## Ionisation energy and band gap of films with (100) faces

We calculate the ionisation energy and band gap of 10 films with (100) faces with PBE, using VASP 6.6.1, and collect the results below.

| crystal | crystal structure | film | ionisation energy (eV) | band gap (eV) |
|---|---|---|---|---|
| TiO2(100) | P4_2/mnm | 4.6 Å | 8.0 | 3.16 |
| SrI2(100) | Pnma | 12.6 Å | 6.3 | 3.87 |
| LaAl2BiO6(100) | I-42m | 8.1 Å | 6.0 | 2.37 |
| Mg2Ti3O8(100) | C2/m | 14.6 Å | 5.8 | 2.59 |
| ZrO2(100) | P4_2/nmc | 16.3 Å | 5.7 | 3.41 |
| NbCuO3(100) | C2/m | 10.2 Å | 5.5 | 1.42 |
| AlGa2SbAs2(100) | I-4m2 | 4.2 Å | 5.0 | 1.03 |
| BaFe2P2O8(100) | P-1 | 8.1 Å | 4.6 | 0.40 |
| SiGe(100) | Pnma | 16.3 Å, H-capped | 4.3 | 0.43 |
| BaGaCuP2(100) | I-4m2 | 7.9 Å | 3.6 | 0.27 |

In general, where the band gap is larger, the ionisation energy is higher too. One exception is ZrO2(100) compared with LaAl2BiO6(100). Its band gap is larger (3.41 eV against 2.37 eV), while its ionisation energy is lower (5.7 eV against 6.0 eV). TiO2(100) has the highest ionisation energy in the table, at 8.0 eV, and BaGaCuP2(100) the lowest, at 3.6 eV. Averaged over the 6 crystals that contain oxygen, the ionisation energy is 5.9 eV. The other crystals average 4.8 eV.